We report calculated defect formation energy and gap between filled and empty levels for 18 point defects in crystals that contain zinc. Calculations used PBEsol in GPAW.

```
crystal      crystal structure                                                                        defect  defect formation energy (eV)  gap between filled and empty levels (eV)
MgZn4O5                    I-4                                           Mg-on-Zn antisite, cell of 30 atoms                         −2.36                                     1.262
RbZn4As3                P4/mmm                                              F interstitial, cell of 33 atoms                         −2.35                                     0.000
ZnCdSe2                    R3m   Cd-on-Zn antisite, +2% biaxial strain in the (0001) plane, cell of 28 atoms                          0.00                                     0.647
ZnHg2Te2S                 Imm2                                            Te-on-S antisite, cell of 30 atoms                          0.24                                     0.000
Zn2CdHg3Te6                 Cm                             Hg-on-Zn antisite (site 2 of 2), cell of 24 atoms                          0.42                                     0.018
Zn3CdS4                   P3m1                             Cd-on-Zn antisite (site 1 of 3), cell of 32 atoms                          0.46                                     1.513
MgZnS2                   P-4m2    He interstitial, +1.5% biaxial strain in the (001) plane, cell of 33 atoms                          0.63                                     2.477
Zn4Te2SeS                P-42m                                            Te-on-S antisite, cell of 32 atoms                          0.64                                     1.018
ZnHg2Te2Se                Imm2                                             Te interstitial, cell of 31 atoms                          1.12                                     0.043
MgZnCdO3                    Cm     H interstitial, +1% biaxial strain in the (11-20) plane, cell of 25 atoms                          1.14                                     0.000
NaScZn4As4                P2/m                                    Zn vacancy (7-fold site), cell of 29 atoms                          1.33                                     0.000
ZnCu2GeTe4               I-42m  Te-on-Cu antisite, −0.5% biaxial strain in the (001) plane, cell of 32 atoms                          2.00                                     0.000
YZnCuP2                   P3m1                           P vacancy (next to 1 Cu and 3 Zn), cell of 29 atoms                          2.67                                     0.000
Zn2SeS                    P3m1                           Zn vacancy (next to 3 S and 1 Se), cell of 35 atoms                          3.53                                     0.000
MgZnCd2S4                 P3m1                           S vacancy (next to 1 Cd and 3 Mg), cell of 31 atoms                          3.56                                     1.661
HfZn2GeO6                   R3                                    Zn vacancy (site 2 of 2), cell of 39 atoms                          5.14                                     0.000
ZnSiO3                    Imm2                                     O vacancy (site 1 of 4), cell of 29 atoms                          5.25                                     2.300
MgZnO2                      Cm         Zn vacancy, +3% biaxial strain in the (11-20) plane, cell of 31 atoms                          5.70                                     0.000
```

Within this table, gap between filled and empty levels does not follow defect formation energy in any evident way.